The values in the following table, the substitution energy and density of states near the Fermi level of 9 point defects in crystals that contain aluminium, were obtained from PBE calculations in Quantum ESPRESSO 7.5.

| crystal | crystal structure | defect | substitution energy (eV) | DOS within 0.4 eV of the Fermi level (states/eV per atom) |
|---|---|---|---|---|
| AlNiCu | P3m1 | Zn-doped, cell of 27 atoms | 0.069 | 0.56 |
| AlNi | CsCl type | Si-doped, cell of 32 atoms | 0.402 | 0.42 |
| TiAl6W | P4/mmm | Sc-doped, cell of 32 atoms | 0.274 | 0.36 |
| VAl3 | I4/mmm | Si-doped, cell of 36 atoms | 0.156 | 0.30 |
| TiTaNbAl9 | Fmm2 | Zn-doped, cell of 36 atoms | 0.376 | 0.30 |
| Al10WMo | P312 | Cd-doped, cell of 36 atoms | 1.439 | 0.23 |
| Al3Pt2 | P-3m1 | Si-doped, cell of 30 atoms | 0.930 | 0.19 |
| AlInBAs3 | P3m1 | Hg-doped, cell of 24 atoms | 0.730 | 0.11 |
| Al3GaPN3 | P3m1 | Si-doped, cell of 32 atoms | 0.759 | 0.09 |

The density of states near the Fermi level and the substitution energy largely run against each other: a higher density of states near the Fermi level usually comes with a lower substitution energy. Not every pair fits, however. Compared with Si-doped VAl3, Si-doped AlNi has the higher density of states near the Fermi level, 0.42 states/eV per atom against 0.30 states/eV per atom, and still its substitution energy of 0.402 eV is higher than the 0.156 eV of Si-doped VAl3. Among these crystals, Si-doped Al3GaPN3 has the lowest density of states near the Fermi level, 0.09 states/eV per atom, and Zn-doped AlNiCu the highest, 0.56 states/eV per atom. Each defect is neutral, and its energy assumes that atoms are exchanged with the pure elements.